### Table of maximum gap near the Fermi level and change in volume per atom for point defects in crystals that contain zinc

The table below lists the maximum gap near the Fermi level and change in volume per atom of 12 point defects in crystals that contain zinc, calculated with r2SCAN in VASP.

| crystal | crystal structure | defect | max. gap near the Fermi level (eV) | change in volume (%) |
|---|---|---|---|---|
| CdZnS2 | P-4m2 | 25% In | 1.461 | 2.325 |
| MgZn2Se3 | P3m1 | Cd-doped, cell of 24 atoms | 2.010 | 2.085 |
| ZnCdO2 | R3m | 25% Sn | 0.715 | 0.673 |
| Mg3Zn5Te8 | Pmm2 | Al-doped, cell of 32 atoms | 1.905 | 1.091 |
| ZnHgS2 | P3m1 | Ga-doped, cell of 36 atoms | 0.664 | 1.169 |
| Mg3ZnGe2O8 | R-3m | Si-doped, cell of 28 atoms | 3.351 | −1.672 |
| CaZn3O4 | R3m | 6.25% F | 1.399 | 1.955 |
| Cu2ZnSnS4 | I-42m | Al-doped, cell of 32 atoms | 0.583 | −1.805 |
| Mg4Zn3O7 | R3m | 25% Ag | 1.248 | 5.240 |
| ZnO | R3m | 6.25% N | 0.979 | −0.095 |
| TiZn2O4 | P4_322 | Bi-doped, cell of 28 atoms | 1.052 | 4.313 |
| MgZnO2 | P3m1 | 5.56% Cl | 1.787 | 3.739 |

We see no clear connection between the maximum gap near the Fermi level and the change in volume per atom among these crystals. Mg4Zn3O7 with 25% Ag has the largest change in volume per atom in the table, 5.240 %, and Al-doped Cu2ZnSnS4 the smallest, −1.805 %.